Sheets that contain tellurium compared by energy above the bulk, layer spacing and mean nearest-neighbour distance

We calculated the energy above the bulk, layer spacing and mean nearest-neighbour distance for 10 sheets that contain tellurium with r2SCAN+D3(BJ) in VASP 6.6.1, and the results are listed below.

\begin{tabular}{lrrrr}
\hline
crystal & form & energy above the bulk (J/m²) & layer spacing (Å) & mean nearest-neighbour distance (Å) \\
\hline
InBi2SbTe6 & 2 layers & 0.328 & 10.38 & 3.0012 \\
HfSnTe2S2 & 2 layers & 0.315 & 6.55 & 2.6583 \\
HfPtTeSe3 & 2 layers & 0.430 & 6.19 & 2.5711 \\
PdPtTeS & 2 layers & 0.780 & 6.28 & 2.4669 \\
In2TeSe & 3 layers & 0.260 & 8.67 & 2.7416 \\
Sb2TeSe2 & 3 layers & 0.380 & 9.91 & 2.9045 \\
MoTeS & 2 layers & 0.638 & 6.58 & 2.5196 \\
VTe2 & 4 layers & 0.467 & 6.70 & 2.7121 \\
TaPtTe2Se2 & 2 layers & 0.429 & 6.49 & 2.5853 \\
CrSiTe3 & 2 layers & 0.335 & 6.97 & 2.5204 \\
\hline
\end{tabular}

As a general tendency, the mean nearest-neighbour distance is larger where the layer spacing is larger. The trend is not followed by CrSiTe3 and HfSnTe2S2. The layer spacing of CrSiTe3 is larger (6.97 Å, against 6.55 Å for HfSnTe2S2), while the mean nearest-neighbour distance of CrSiTe3, at 2.5204 Å, is smaller than the 2.6583 Å of HfSnTe2S2.